We calculated the formation energy and mean nearest-neighbour distance for 10 crystals that contain selenium using PBEsol in GPAW, and the results are gathered in the table.

```
crystal	formation energy (eV/atom)	mean nearest-neighbour distance (Å)
LiGa2CuSe4 (I-4)	-0.6666	2.42
TaCu3TeSe3 (R3m)	-0.4175	2.45
Mg2SeS (P-4m2)	-1.3112	2.49
Ga2Tl2TeSeS2 (Pma2)	-0.4973	2.59
Mg3SiSe (P3m1)	-0.3535	2.67
Ge2SnSe3 (Immm)	-0.3000	2.79
Na2Ag2TeSe (P4/nmm)	-0.5480	2.87
SnPb4Se4S (C2/m)	-0.5156	2.97
Sn6Te3Se2S (C2/m)	-0.3549	2.97
Pb3Se2S (Immm)	-0.5347	2.99
```

The formation energy spans a range from −1.3112 eV/atom for Mg2SeS up to −0.3000 eV/atom for Ge2SnSe3, which mark the lowest and highest values in the set. If you sort the entries by formation energy, the mean nearest-neighbour distance does not follow any clear pattern.